The values of elastic constant C12 and minimum optical phonon frequency in this table are calculated, not measured. They come from PET-OMAD-S runs in UPET for 14 crystals of space group R3m.

\begin{tabular}{lrr}
\hline
crystal & C12 (GPa) & min. optical phonon at Γ (cm⁻¹) \\
\hline
ZnCd4Te5 & 29.3 & 22.04 \\
SiSn3C6 & 113.8 & 27.77 \\
GeSnPbC & 43.8 & 32.84 \\
ZnInSbTe & 28.3 & 41.16 \\
CdGeAsP & 65.3 & 45.08 \\
InSbSe3 & 64.3 & 56.32 \\
AlInP2 & 50.1 & 68.77 \\
HfTi2Ta2Si5 & 82.1 & 72.19 \\
YSc2Ga2N5 & 135.2 & 73.41 \\
ZnBeS2 & 53.2 & 108.83 \\
MgSnN2 & 86.5 & 122.50 \\
TaVSiC & 137.3 & 137.95 \\
ZrSiC2 & 86.6 & 141.57 \\
VWCN & 225.9 & 209.33 \\
\hline
\end{tabular}

In this table, the minimum optical phonon frequency tends to be higher where the elastic constant C12 is higher. SiSn3C6 has a higher elastic constant C12 than ZnBeS2, at 113.8 GPa against 53.2 GPa. Yet its minimum optical phonon frequency is lower, at 27.77 cm⁻¹ against 108.83 cm⁻¹. The mean elastic constant C12 is 149.2 GPa for the 3 crystals that contain nitrogen. It is 68.6 GPa for the remaining ones.